Here we look at 9 point defects in crystals that contain selenium. Their outward shift of the neighbours, maximum shift of a host atom and gap between filled and empty levels, as listed below, are results of calculations with PBE+D3(BJ), performed in VASP 6.6.1.

<table>
<tr><th>crystal</th><th>crystal structure</th><th>defect</th><th>mean outward shift of neighbours (Å)</th><th>max. shift of a host atom (Å)</th><th>gap between filled and empty levels (eV)</th></tr>
<tr><td>W2Se3S</td><td>P-3m1</td><td>W vacancy (next to 6 Se), cell of 35 atoms</td><td>−0.1</td><td>0.081</td><td>0.00</td></tr>
<tr><td>BiSbTe2Se</td><td>Cm</td><td>Te-on-Bi antisite (next to 1 Se and 5 Te), cell of 30 atoms</td><td>0.0</td><td>0.098</td><td>0.00</td></tr>
<tr><td>HfSeS</td><td>P3m1</td><td>S-on-Se antisite, +1% biaxial strain in the (0001) plane, cell of 27 atoms</td><td>0.0</td><td>0.023</td><td>0.73</td></tr>
<tr><td>HfSnSeS3</td><td>P3m1</td><td>S-on-Sn antisite, cell of 24 atoms</td><td>−0.1</td><td>0.201</td><td>0.34</td></tr>
<tr><td>Ga8Se7S</td><td>P1</td><td>Ga vacancy (site 7 of 8), cell of 31 atoms</td><td>−0.3</td><td>1.236</td><td>0.00</td></tr>
<tr><td>Sn2SeS3</td><td>P3m1</td><td>Se-on-Sn antisite (next to 3 S and 3 Se), cell of 24 atoms</td><td>0.0</td><td>0.047</td><td>0.72</td></tr>
<tr><td>Sb2TeSe2</td><td>R3m</td><td>Te vacancy, +2% biaxial strain in the (0001) plane, cell of 34 atoms</td><td>−0.1</td><td>0.190</td><td>0.24</td></tr>
<tr><td>GaIn3TeSe3</td><td>P3m1</td><td>In vacancy (site 1 of 3), cell of 31 atoms</td><td>−0.7</td><td>1.330</td><td>0.00</td></tr>
<tr><td>WMoSe4</td><td>Pmma</td><td>Se vacancy (next to 1 Mo and 2 W), cell of 23 atoms</td><td>−0.1</td><td>0.082</td><td>0.47</td></tr>
</table>

If we separate the 3 crystals that contain tellurium from the rest, we find an average gap between filled and empty levels of 0.08 eV for this group and 0.38 eV for the remaining crystals. In most cases, a crystal whose gap between filled and empty levels is larger has a maximum shift of a host atom that is smaller. The tendency does not hold for every pair. Compare the S-on-Sn antisite in HfSnSeS3 and the W vacancy in W2Se3S: the S-on-Sn antisite in HfSnSeS3 has the larger gap between filled and empty levels (0.34 eV against 0.00 eV), while its maximum shift of a host atom is larger (0.201 Å against 0.081 Å).